Given below are Young's modulus and maximum zone-centre phonon frequency without LO shift of 11 crystals of space group Imm2, as calculated with PBEsol using VASP. Mean atomic masses are taken from the formulas, not from the calculations.

| crystal | Young's modulus (GPa) | max. phonon at Γ, no LO shift (cm⁻¹) | mean atomic mass (u) |
|---|---|---|---|
| Zn2HgTe2Se | 54 | 194.99 | 110.92 |
| ZnCdHgSe3 | 48 | 201.76 | 102.55 |
| GaSb2AsP2 | 70 | 230.88 | 75.02 |
| In3As2P | 73 | 305.10 | 87.55 |
| Ga3As2P | 115 | 353.79 | 65.00 |
| Al3As2P | 105 | 417.05 | 43.63 |
| Si9Sn | 136 | 498.35 | 37.15 |
| Mg2Zn3O5 | 113 | 576.79 | 32.47 |
| TaNbN2 | 625 | 595.22 | 75.47 |
| Al2B3As2P3 | 186 | 687.23 | 32.92 |
| SiC | 319 | 916.81 | 20.05 |

Where the Young's modulus is higher, the maximum zone-centre phonon frequency without LO shift is usually higher as well. The trend is not followed by Zn2HgTe2Se and ZnCdHgSe3. The Young's modulus of Zn2HgTe2Se is higher (54 GPa, against 48 GPa for ZnCdHgSe3), while the maximum zone-centre phonon frequency without LO shift of Zn2HgTe2Se, at 194.99 cm⁻¹, is lower than the 201.76 cm⁻¹ of ZnCdHgSe3. Down one group of the periodic table, the Young's modulus shows no steady trend: Al3As2P 105 GPa, Ga3As2P 115 GPa, In3As2P 73 GPa. At 625 GPa, the Young's modulus of TaNbN2 is the highest in the table. The lowest is that of ZnCdHgSe3, at 48 GPa.